### Table of minimum direct gap and ionisation energy for films that contain indium

We ran SCAN calculations in VASP for 14 films that contain indium. The table shows the resulting minimum direct gap and ionisation energy. Structure relaxation was done separately, with PBE.

| crystal | crystal structure | film | minimum direct gap (eV) | ionisation energy (eV) |
|---|---|---|---|---|
| In6BiSb2AsP2(100) | – | 9 Å, Bi at the surface | 0.343 | 4.4 |
| InSb(110) | – | 9 Å, Sb at the surface | 0.740 | 4.7 |
| InAs(110) | zinc blende | 10.9 Å | 0.748 | 5.0 |
| GaInAsP(11-20) | R3m | 6.2 Å | 1.002 | 5.3 |
| InAlSb2(11-20) | R3m | 9.1 Å | 1.112 | 4.9 |
| InP(10-10) | wurtzite | 14.6 Å | 1.130 | 5.4 |
| In2O3(10-11) | R-3c | 9.2 Å | 1.240 | 6.9 |
| AlInBiSb(11-20) | R3m | 4.6 Å | 1.344 | 4.9 |
| GaInSb2(11-20) | P3m1 | 4.5 Å | 1.422 | 5.2 |
| In2SeS(100) | Pmn2_1 | 4.1 Å | 1.509 | 5.8 |
| Al2InAs3(11-20) | P3m1 | 8.3 Å | 1.686 | 5.5 |
| GaIn4As5(100) | Imm2 | 4.3 Å | 1.782 | 5.3 |
| Al2In3As4P(11-20) | R3m | 4.2 Å | 2.126 | 5.6 |
| Ga3InO6(100) | – | 12 Å, In at the surface | 2.459 | 7.1 |

Where the ionisation energy is higher, the minimum direct gap is usually larger too. An example against the trend: In2O3(10-11) has an ionisation energy of 6.9 eV, GaIn4As5(100) one of 5.3 eV. The minimum direct gap of In2O3(10-11) is 1.240 eV, which is smaller than 1.782 eV for GaIn4As5(100). Ga3InO6(100) has the largest minimum direct gap here (2.459 eV). In6BiSb2AsP2(100) has the smallest (0.343 eV).